## Table of maximum gap near the Fermi level and change in volume per atom: point defects in crystals that contain ruthenium

Each row gives the calculated maximum gap near the Fermi level and change in volume per atom of one of 8 point defects in crystals that contain ruthenium (r2SCAN, the unnamed code).

```
crystal    crystal structure                      defect  max. gap near the Fermi level (eV)  change in volume (%)
Ba2LaRuO6                P-1  Mn-doped, cell of 40 atoms                                0.91                  -1.1
Al2Ru                   Fddd                    3.12% Si                                0.27                  -0.2
LiRuBi2O6             P2_1/c  Sn-doped, cell of 40 atoms                                0.26                  -0.1
SrRuP2O8                C2/m                     3.12% N                                0.50                   0.2
RuP4                     P-1  Ir-doped, cell of 30 atoms                                1.16                   0.3
RuTeSe                Pmn2_1  Bi-doped, cell of 24 atoms                                0.39                   2.1
RuPSe                 P2_1/c                    8.33% Te                                0.22                   2.3
SrRu2O6                P-31m  Cl-doped, cell of 27 atoms                                0.28                   4.6
```

These data show no clear trend of maximum gap near the Fermi level with change in volume per atom. The change in volume per atom ranges from -1.1 % for Mn-doped Ba2LaRuO6 to 4.6 % for Cl-doped SrRu2O6.